Listed are 14 crystals that contain oxygen together with their minimum direct gaps. The values were calculated in GPAW with HSE06@PBE. All structures used here were previously relaxed with PBEsol. Unlike the other columns, the mean atomic mass is obtained from the formula alone and not from the calculations.

| crystal | mean atomic mass (u) | minimum direct gap (eV) |
|---|---|---|
| BaCaZr2O6 (Pmm2) | 46 | 5.521 |
| Zn3CdO4 (Amm2) | 47 | 1.944 |
| CdSO4 (Pmn2_1) | 35 | 5.491 |
| K3BrO (Pm-3m) | 43 | 2.437 |
| In2Cd3GeO8 (Cm) | 55 | 1.946 |
| K3AuO (Pm-3m) | 66 | 1.908 |
| GaPO4 (C222_1) | 27 | 6.509 |
| BaSnO3 (Imma) | 61 | 2.545 |
| AlAgO2 (Pna2_1) | 42 | 2.597 |
| NbAlPb2O6 (P4/mmm) | 63 | 2.373 |
| Li2CdSiO4 (C2/m) | 27 | 4.394 |
| ZrSiO4 (C2/m) | 31 | 6.432 |
| MoSnO5 (Pm) | 42 | 2.930 |
| Hf3SiO8 (P-4m2) | 58 | 3.465 |

With 6.509 eV, GaPO4 shows the largest minimum direct gap of the set, while K3AuO, with 1.908 eV, shows the smallest. Taken as a whole, the data suggest that a larger minimum direct gap is usually accompanied by a lower mean atomic mass. An exception is Hf3SiO8 compared with K3BrO: its minimum direct gap is larger, 3.465 eV against 2.437 eV, yet its mean atomic mass, 58 u, is higher than the 43 u of K3BrO. A similar minimum direct gap does not imply a similar mean atomic mass: Zn3CdO4 and K3AuO, at 1.944 eV and 1.908 eV, have mean atomic mass values of 47 u and 66 u.